**Volume per atom and density of crystals of space group P3m1 that contain tin**

We calculated volume per atom and density for 10 crystals of space group P3m1 that contain tin with PBEsol, using VASP. The table gives the results. The mean atomic mass column follows directly from each formula and was not calculated.

| crystal | volume per atom (Å³) | density (g/cm³) | mean atomic mass (u) |
|---|---|---|---|
| MgZn2SnO4 | 13.26 | 5.3 | 42 |
| Hf2CoCuSn2 | 17.79 | 11.2 | 119 |
| GeSn5C4 | 18.34 | 6.5 | 71 |
| Ag7Au2Sn3 | 18.79 | 11.1 | 125 |
| Mg3Sn3SeS5 | 21.20 | 4.4 | 56 |
| CdSnPbSe3 | 25.68 | 7.3 | 113 |
| CdHgSn2S4 | 25.70 | 5.5 | 85 |
| SiSn | 26.75 | 4.6 | 73 |
| Ge5Sn3 | 27.14 | 5.5 | 90 |
| Si4Sn3Pb9 | 33.72 | 7.2 | 146 |

Where the mean atomic mass is higher, the density is mostly higher as well. An exception: the mean atomic mass of Si4Sn3Pb9 is higher than that of Hf2CoCuSn2 (146 u against 119 u), whereas its density is lower (7.2 g/cm³ against 11.2 g/cm³). Si4Sn3Pb9 has heavier atoms than Hf2CoCuSn2, yet its volume per atom of 33.72 Å³, against 17.79 Å³, outweighs this and makes it the less dense crystal. Of the crystals listed, Hf2CoCuSn2 has the highest density (11.2 g/cm³) and Mg3Sn3SeS5 the lowest density (4.4 g/cm³).